# Calculated maximum shift of a host atom, outward shift of the neighbours and defect formation energy of titanium vacancies

In a series of MACE calculations with MACE-MPA-0, the maximum shift of a host atom, outward shift of the neighbours and defect formation energy were determined for 9 titanium vacancies, and the table summarizes the outcome.

```
crystal     crystal structure                                              defect  max. shift of a host atom (Å)  mean outward shift of neighbours (Å)  defect formation energy (eV)
Zr3Hf2TiN6               P3m1                        Ti vacancy, cell of 47 atoms                          0.111                                   0.1                          2.94
ZrTiN2                  P-6m2                        Ti vacancy, cell of 35 atoms                          0.124                                   0.1                          4.30
Ti4CN3                   Cmmm  Ti vacancy (next to 1 C and 5 N), cell of 31 atoms                          0.081                                   0.1                          4.41
Ti8C5                    R-3m          Ti vacancy (4-fold site), cell of 25 atoms                          0.085                                   0.1                          5.15
TiSiC2                   P3m1          Ti vacancy (site 3 of 3), cell of 35 atoms                          0.278                                   0.2                          5.87
TiTaC2                   R-3m                        Ti vacancy, cell of 27 atoms                          0.083                                   0.1                          6.15
HfTiC2                 P4/mmm                        Ti vacancy, cell of 31 atoms                          0.144                                   0.1                          7.06
BaTiO3       cubic perovskite                        Ti vacancy, cell of 34 atoms                          0.217                                   0.2                         12.93
SrTiO3                 I4/mcm                        Ti vacancy, cell of 39 atoms                          0.158                                   0.1                         14.45
```

The maximum shift of a host atom and the outward shift of the neighbours broadly rise together: crystals whose maximum shift of a host atom is larger usually also have a larger outward shift of the neighbours. The calculated maximum shift of a host atom reaches its largest value for the Ti vacancy in TiSiC2, namely 0.278 Å, and its smallest for the Ti vacancy in Ti4CN3, namely 0.081 Å.